# Table of band gap and lattice parameter a for crystals of space group I4_1/a

Calculated values only: band gap and lattice parameter a of 8 crystals of space group I4_1/a, obtained with the unnamed plane-wave code at the r2SCAN+SOC level. Mean atomic mass follows from the chemical formula alone and is given for comparison.

```
crystal  band gap (eV)  a (Å)  mean atomic mass (u)
HfTiO4             3.7  4.943                  48.4
CaMoO4             3.8  5.226                  33.3
AgTcO4             1.7  5.290                  44.8
SrMoO4             4.2  5.411                  41.3
MoPbO4             2.8  5.453                  61.2
BaMoO4             4.5  5.616                  49.5
CaWS4              1.2  6.226                  58.7
SrWS4              1.4  6.374                  66.6
```

Sorting by mean atomic mass puts the crystals roughly, but not strictly, in order of rising lattice parameter a. Compare HfTiO4 with SrMoO4. The mean atomic mass of HfTiO4 is 48.4 u, that of SrMoO4 41.3 u, and yet the lattice parameter a of HfTiO4 (4.943 Å) is smaller than that of SrMoO4 (5.411 Å). Of all entries, SrWS4 has the largest lattice parameter a (6.374 Å) and HfTiO4 the smallest (4.943 Å).